## Exercise: minimum optical phonon frequency and density for a set of crystals that contain aluminium

Using the unnamed code with PBEsol, the minimum optical phonon frequency and density were calculated for each of 7 crystals that contain aluminium, and the table records the results.

```
crystal,structure,min. optical phonon at Γ (cm⁻¹),density (g/cm³)
Y3Sc4AlN8,Pmmm,-192.8,5.026
Sc3AlN4,Cmmm,177.9,4.310
ZrTaAlC,P6_3mc,64.9,8.403
La2ScAlO6,P2_1/c,77.3,6.206
Al4GaCu5,P4/mmm,76.6,6.279
Ta3Al5,P4/mmm,89.3,8.775
ScAlBi2O6,R3,97.7,7.493
```

Knowing the minimum optical phonon frequency of a crystal in this set did not tell us much about its density. In this set, the minimum optical phonon frequency ranged from −192.8 cm⁻¹ for Y3Sc4AlN8 to 177.9 cm⁻¹ for Sc3AlN4.

We read each negative entry in the phonon table as an imaginary frequency. Such a frequency meant that the structure, as it was built, was not stable. Whether all of these crystals can actually be made was not settled by the calculations, and some of them exist only on paper.